The effective electron mass, minimum direct gap and mean nearest-neighbour distance shown here were calculated for 11 crystals of space group Fm-3m with VASP 6.6.1 at the r2SCAN+rVV10 level.

```
crystal    electron mass (mₑ)  minimum direct gap (eV)  mean nearest-neighbour distance (Å)
Ba2ZnWO6                  1.5                     3.42                                2.136
ZnWPb2O6                  1.4                     3.12                                2.110
TiSnPb2O6                 0.3                     3.09                                2.133
Cs2TeCl6                  0.6                     3.00                                2.799
HfTiPb2O6                 0.8                     2.94                                2.140
Cs2SeCl6                  0.6                     2.92                                2.684
ZrTiPb2O6                 0.8                     2.90                                2.144
K2NaRhF6                  2.0                     2.62                                2.185
Cs2GeCl6                  0.6                     2.53                                2.598
NaTl2RhF6                 1.0                     2.37                                2.208
Cs2PtI6                   0.3                     0.60                                2.990
```

For most crystals, the larger the minimum direct gap, the smaller the mean nearest-neighbour distance. Compare Cs2TeCl6 and K2NaRhF6. With 3.00 eV, the minimum direct gap of Cs2TeCl6 is larger than the 2.62 eV of K2NaRhF6, yet its mean nearest-neighbour distance, 2.799 Å, is larger than 2.185 Å. The minimum direct gap hardly separates HfTiPb2O6 (2.94 eV) from Cs2SeCl6 (2.92 eV), while the mean nearest-neighbour distance does, with 2.140 Å against 2.684 Å.